# Results for crystals that contain aluminium: estimated Vickers hardness, elastic constant C11, elastic constant C12 and elastic constant C13

The following table gives the estimated Vickers hardness, elastic constant C11, elastic constant C12 and elastic constant C13 for 8 crystals that contain aluminium. The values are results of WC calculations run in GPAW.

| crystal | structure | estimated Vickers hardness (GPa) | C11 (GPa) | C12 (GPa) | C13 (GPa) |
|---|---|---|---|---|---|
| InAlSb2 | P-4m2 | 3.7 | 87.9 | 23 | 38 |
| GaAlSb2 | P-4m2 | 4.5 | 99.5 | 22 | 40 |
| AlInAs2 | P-4m2 | 4.9 | 115.7 | 30 | 50 |
| AlAs | wurtzite | 5.7 | 128.6 | 51 | 37 |
| AlP | wurtzite | 6.7 | 152.4 | 62 | 46 |
| Al3P2N | P3m1 | 7.1 | 162.3 | 69 | 60 |
| AlGaB2As4 | P-42m | 9.5 | 148.9 | 67 | 64 |
| AlB2AsP2 | I-4m2 | 13.3 | 254.6 | 32 | 75 |

As a rule, though not without exceptions, a higher estimated Vickers hardness is accompanied by a higher elastic constant C11. Against this tendency, AlGaB2As4 has a higher estimated Vickers hardness than AlP (9.5 GPa and 6.7 GPa) but a lower elastic constant C11 (148.9 GPa and 152.4 GPa). The highest estimated Vickers hardness in the table belongs to AlB2AsP2 (13.3 GPa), whereas the lowest estimated Vickers hardness is found for InAlSb2 (3.7 GPa).